Listed below are 6 crystals that contain vanadium together with their volume per atom, shear modulus, Poisson's ratio and elastic constant C11. These quantities were computed at the PBEsol level, and VASP 6.6.1 was used for all calculations.

```
crystal         volume per atom (Å³)  shear modulus (GPa)  Poisson's ratio  C11 (GPa)
V3Sb (Pm-3n)                   14.47                   88             0.30      342.5
BaNaVF6 (P312)                 16.18                   19             0.34       74.2
V6CN2 (P-31m)                  10.34                  141             0.29      470.2
YVAl6 (I4mm)                   16.73                   75             0.19      185.8
TaV2N3 (R32)                    9.21                  253             0.21      638.9
Li3VO4 (I-42m)                 10.52                   36             0.28      101.6
```

On the whole, crystals with a larger volume per atom are found to have a lower shear modulus. An exception is found for V3Sb and Li3VO4. The volume per atom of V3Sb is larger (14.47 Å³ against 10.52 Å³), yet its shear modulus is higher (88 GPa against 36 GPa). Nearly the same volume per atom is calculated for V6CN2 (10.34 Å³) and Li3VO4 (10.52 Å³), while the values of the shear modulus, 141 GPa and 36 GPa, are clearly different. Among the crystals considered, YVAl6 has the largest volume per atom, at 16.73 Å³, while the smallest volume per atom, 9.21 Å³, is obtained for TaV2N3.